# Density and mean nearest-neighbour distance of crystals that contain platinum

For 16 crystals that contain platinum we computed the density and mean nearest-neighbour distance with PBEsol in the unnamed plane-wave code, and the results are collected in the table. The mean atomic mass is included for reference and is simply worked out from the formula of each crystal.

| crystal | structure | mean atomic mass (u) | density (g/cm³) | mean nearest-neighbour distance (Å) |
|---|---|---|---|---|
| MnCoPt6 | P4mm | 160.5 | 18.645 | 2.7051 |
| LaPd2Pt3 | Cmmm | 156.2 | 14.281 | 2.7420 |
| LaPtSb | half-Heusler | 151.9 | 9.776 | 2.9295 |
| Sr2Zn5Pt5 | Amm2 | 123.1 | 11.426 | 2.6424 |
| PtRhMo2 | Pmm2 | 122.5 | 13.979 | 2.7126 |
| PtIrMo6 | Pm-3 | 120.4 | 13.192 | 2.5398 |
| NbPt2Mo5 | P-4m2 | 120.4 | 12.901 | 2.5625 |
| VPdPt | Fmm2 | 117.5 | 13.926 | 2.6619 |
| PdPt3TeS3 | Pm | 114.4 | 9.439 | 2.3470 |
| Mg3Pt3As4 | P-43m | 95.8 | 7.637 | 2.5425 |
| NiPt3Si4 | P2_1/m | 94.5 | 11.110 | 2.3632 |
| NiPt3Si4 | Pm | 94.5 | 11.103 | 2.3699 |
| Ti2NiPtGe2 | P-4m2 | 82.5 | 8.576 | 2.4636 |
| FeNi6Pt | Cmcm | 75.4 | 11.206 | 2.4693 |
| Al3CuPtRh | P4mm | 73.7 | 9.090 | 2.5849 |
| CoNiPtSi3 | R3m | 66.2 | 8.199 | 2.3041 |

Sorted from the highest density to the lowest density, the list starts with MnCoPt6 at 18.645 g/cm³ and ends with Mg3Pt3As4 at 7.637 g/cm³. If you compare two crystals from the table, the one with the higher density usually also has the higher mean atomic mass. An example that breaks the trend is VPdPt, which has a higher density than LaPtSb (13.926 g/cm³ and 9.776 g/cm³) but a mean atomic mass that is lower (117.5 u and 151.9 u). LaPtSb loses on density because its atoms take up more room, 25.80 Å³ per atom compared with 14.01 Å³ for VPdPt. Their greater mass does not make up for that. We see the same kind of deviation for FeNi6Pt relative to PdPt3TeS3. Its density is higher (11.206 g/cm³, compared with 9.439 g/cm³ for PdPt3TeS3), and still its mean atomic mass is lower, at 75.4 u as opposed to 114.4 u. The atoms of PdPt3TeS3 occupy 20.13 Å³ each on average, against 11.17 Å³ for FeNi6Pt. That extra room is enough to make PdPt3TeS3 less dense, despite its heavier atoms.